**Distance to the site's neighbours and change in volume per atom of point defects in crystals that contain germanium**

This table contains calculated values of distance to the site's neighbours and change in volume per atom for 9 point defects in crystals that contain germanium. All calculations were done in GPAW using PBEsol.

```
crystal      crystal structure                      defect  mean distance to neighbours (Å)  change in volume (%)
Si3GeSnC3                 P3m1                     16.7% N                           2.0490                   1.0
Ge7C                        Cm                    7.14% Al                           2.4898                   0.0
Si8Ge7C                   Amm2                    14.3% As                           2.3997                  −0.3
Si4GeC3                  P-43m                     8.33% H                           2.2353                  −0.4
Si4Ge3Sn2C3               P3m1  In-doped, cell of 36 atoms                           2.2652                  −0.4
Ge3C                      P3m1  Si-doped, cell of 32 atoms                           2.3299                  −0.4
SiGeSn2C4                P-4m2  Ga-doped, cell of 32 atoms                           2.0684                  −1.3
GePbTeS                    R3m  In-doped, cell of 28 atoms                           2.7033                  −1.4
Si3Ge4Sn                    Cm                     8.33% B                           2.1433                  −2.8
```

Of all crystals in the table, In-doped GePbTeS has the largest distance to the site's neighbours, at 2.7033 Å. Si3GeSnC3 with 16.7% N has the smallest, at 2.0490 Å. A clear trend of the change in volume per atom with the distance to the site's neighbours is not found for these crystals. Averaged over the 6 crystals that contain silicon, the distance to the site's neighbours is 2.1935 Å, compared with 2.5077 Å for the remaining crystals.